For 9 crystals of space group I4mm that contain tellurium, the lattice parameter a, formation energy and density were calculated with PET-OMat-S using UPET, and the values are given below. The mean atomic mass is included for reference and follows from the formula rather than from the calculations.

```
crystal      mean atomic mass (u)  a (Å)  formation energy (eV/atom)  density (g/cm³)
CdPb2Te2Se                    143  4.474                      -0.398             7.58
MgPb2Te2Se                    129  4.453                      -0.575             6.93
SnPb4Te2S3                    130  4.396                      -0.437             7.19
Ge4SnTe3Se2                    95  4.237                      -0.140             5.74
Cd4SnTe2S3                     92  4.211                      -0.354             6.03
Ge4PbTe3Se2                   104  4.186                      -0.156             6.04
CdGe4Te3Se2                    94  4.152                      -0.167             5.84
Ni6SbTe2                       81  3.800                      -0.163             8.74
Ni6SiTe2                       71  3.741                      -0.281             8.16
```

Where the lattice parameter a is larger, the mean atomic mass is mostly higher too. This tendency is not followed by MgPb2Te2Se and SnPb4Te2S3. Although MgPb2Te2Se has the larger lattice parameter a (4.453 Å, compared with 4.396 Å for SnPb4Te2S3), its mean atomic mass of 129 u is lower than the 130 u of SnPb4Te2S3. Among the crystals, 4 contain lead. Their mean lattice parameter a is 4.377 Å, against 4.028 Å for the remainder. Of all entries, CdPb2Te2Se has the largest lattice parameter a, at 4.474 Å, while Ni6SiTe2 has the smallest, at 3.741 Å.